Using VASP 6.6.1 with PBE, we calculated the Debye temperature and longitudinal speed of sound of 7 crystals that contain oxygen, and the results are collected in the table. Mean atomic mass is not a calculated result but follows from the chemical formula.

| crystal | elastic Debye temperature (K) | mean atomic mass (u) | longitudinal speed of sound (km/s) |
|---|---|---|---|
| Cs2Al2S3O (R-3m) | 268.3 | 54 | 4.71 |
| Gd2O3 (P-3m1) | 302.1 | 72 | 4.73 |
| TiO2 (P3_121) | 321.1 | 27 | 6.35 |
| Cd4SiSnO8 (F-43m) | 332.4 | 52 | 5.28 |
| Zn2SnO4 (spinel) | 402.2 | 45 | 5.86 |
| BaCaHf2O6 (P4/mmm) | 481.6 | 63 | 6.22 |
| Li3NO4 (Pnma) | 664.8 | 12 | 7.52 |

- Li3NO4 has the highest longitudinal speed of sound in the table, at 7.52 km/s, and Cs2Al2S3O the lowest, at 4.71 km/s.
- In general, a higher longitudinal speed of sound goes with a higher Debye temperature in this table.
- Consider TiO2 and Zn2SnO4. Although the longitudinal speed of sound of TiO2 is higher (6.35 km/s against 5.86 km/s), its Debye temperature is lower: 321.1 K against 402.2 K.